Below you find the minimum direct gap, ionisation energy and electron affinity of 16 films with (11-20) faces that contain phosphorus. None of these values were measured. They were calculated with LDA in VASP 6.6.1.

| crystal | crystal structure | film | minimum direct gap (eV) | ionisation energy (eV) | electron affinity (eV) |
|---|---|---|---|---|---|
| Ga4BiSbP2(11-20) | – | 8 Å, Bi at the surface | 1.1 | 4.8 | 4.04 |
| Al2Ga3As2P3(11-20) | R3m | 5.8 Å | 0.4 | 5.5 | 5.30 |
| In2SbP(11-20) | P3m1 | 6.5 Å | 1.0 | 5.2 | 4.65 |
| GaInAsP(11-20) | R3m | 8.1 Å | 1.3 | 5.3 | 4.20 |
| AlInSbP(11-20) | R3m | 4.2 Å | 1.6 | 5.5 | 3.90 |
| Al5AsP4(11-20) | R3m | 7.8 Å | 1.4 | 5.8 | 4.60 |
| AlGa4P5(11-20) | R3m | 3.8 Å | 2.0 | 5.8 | 4.04 |
| Al2Ga2As3P(11-20) | R3m | 9.8 Å | 1.2 | 5.4 | 4.71 |
| AlGaPN(11-20) | P3m1 | 3.5 Å | 2.4 | 5.8 | 3.42 |
| Ga4SbAsP2(11-20) | – | 8 Å, As at the surface | 1.1 | 5.2 | 4.34 |
| Ga2SbP(11-20) | – | 8 Å, Sb at the surface | 1.1 | 5.0 | 4.26 |
| AlGa2P3(11-20) | P3m1 | 5.7 Å | 0.5 | 5.7 | 5.36 |
| Al3GaAsP3(11-20) | R3m | 9.7 Å | 1.2 | 5.7 | 4.84 |
| Al3In2As3P2(11-20) | R3m | 6.1 Å | 0.4 | 5.5 | 5.13 |
| Ga2In2As3P(11-20) | R3m | 6.1 Å | 0.5 | 5.2 | 5.00 |
| Al2Ga2In2As5P(11-20) | – | 8 Å, P at the surface | 1.3 | 5.4 | 4.31 |

The minimum direct gap and the electron affinity tend to move in opposite directions. Where the minimum direct gap is larger, the electron affinity is usually smaller. A few crystals may not follow this. Be careful with this trend. For Al5AsP4(11-20), the minimum direct gap is 1.4 eV and the electron affinity is 4.60 eV. For Ga4BiSbP2(11-20), the minimum direct gap is 1.1 eV and the electron affinity is 4.04 eV. Here the larger minimum direct gap comes with an electron affinity that is larger.